Calculated ionisation energy, electron affinity and band gap of films that contain oxygen

Calculations were carried out with Quantum ESPRESSO at the PBEsol level for 8 films that contain oxygen. The ionisation energy, electron affinity and band gap obtained are listed below.

```
crystal,crystal structure,film,ionisation energy (eV),electron affinity (eV),band gap (eV)
TiO2(010),Pbca,9.2 Å,7.9,5.290,2.633
TiSnO4(010),Cmmm,6.7 Å,7.6,5.192,2.359
TaNbO5(100),Pmn2_1,9.6 Å,6.2,4.069,2.143
KSbO3(11-20),R-3,5.4 Å,6.2,3.688,2.515
Ag2CO3(001),P2_1/m,9.8 Å,6.1,5.024,1.123
SrO2(100),–,"10 Å, O at the surface",4.0,1.552,2.490
SrNiO3(10-10),P6_3mc,4.6 Å,3.9,2.913,0.965
CaMg3Zn2O6(10-10),–,"10 Å, Ca at the surface",2.9,2.253,0.618
```

Where the band gap is larger, the ionisation energy is mostly higher too. A departure from this tendency is seen for SrO2(100) and TaNbO5(100). Although the band gap of SrO2(100) (2.490 eV) is larger than that of TaNbO5(100) (2.143 eV), its ionisation energy is lower, at 4.0 eV against 6.2 eV. Among the crystals listed, the band gap is largest for TiO2(010), at 2.633 eV, and smallest for CaMg3Zn2O6(10-10), at 0.618 eV.